Crystals that contain lead and their band gaps

We calculated the band gaps of 14 crystals that contain lead. The method was LDA. The calculations ran in FLEUR MaX-R8.1. Structure relaxation was done separately, with PBE+D3(BJ). Note the difference between the columns. The mean atomic mass follows from the formula, not from the calculations.

```
crystal,structure,mean atomic mass (u),band gap (eV)
Mg3PbO4,I4mm,43,2.53
HgPbF6,P4/mmm,65,0.00
SiPbP2,R3m,74,0.00
TiPb2Se2S4,P-3m1,83,0.00
TiPbBr6,R3,92,1.38
SnPbP2,P3m1,97,0.33
PbO,Pmn2_1,112,1.65
SiPbSb2,R3m,120,0.00
CaPb2I6,P3m1,135,2.16
SnPbI4,P2/m,139,1.73
HgPbSe2,R3m,141,0.60
SnPb3I8,P2/m,146,1.84
HgPb2I6,P3m1,153,1.16
PtPb2,P-3m1,203,0.00
```

4 crystals in the table contain iodine. Their mean band gap is 1.72 eV. The mean for the others is 0.65 eV. There is no clear link between the band gap and the mean atomic mass in this set.